The minimum direct gaps of crystals of four elements

We calculated the minimum direct gaps of 11 crystals of four elements. The calculations used LDA and were run in CP2K 2026.2. All structures come from an earlier relaxation with PBE. The formula alone gives the mean atomic mass. No calculation was needed for it.

```
crystal      structure  mean atomic mass (u)  minimum direct gap (eV)
YScAlN3           C2/m                  33.8                     1.15
Sc2AlIn2N5        Imm2                  41.7                     1.32
Al2Ga2AsP3         R3m                  45.2                     1.11
ScAl2InN4         P3m1                  33.7                     1.64
In4SiGe3O14       R-3m                  42.2                     1.02
Ga3InB4O12         R32                  28.0                     2.38
YSc6InN8          C2/m                  36.6                     0.33
MgAlGaO4          Imma                  26.4                     3.53
ZnCdHgS3          P3m1                  79.1                     0.20
Mg2GaInO5     P6_3/mmc                  34.8                     1.87
Mg2Zn2CdO5         R3m                  37.2                     0.57
```

As a tendency, the mean atomic mass is lower in crystals whose minimum direct gap is larger. Al2Ga2AsP3 and YSc6InN8 break the tendency. With 1.11 eV, Al2Ga2AsP3 has a larger minimum direct gap than YSc6InN8, which has 0.33 eV. Yet the mean atomic mass of Al2Ga2AsP3, 45.2 u, is higher than that of YSc6InN8, 36.6 u.

The 4 crystals that contain gallium have a mean minimum direct gap of 2.22 eV. The others have a mean of 0.89 eV. The minimum direct gap ranges from 0.20 eV for ZnCdHgS3 to 3.53 eV for MgAlGaO4.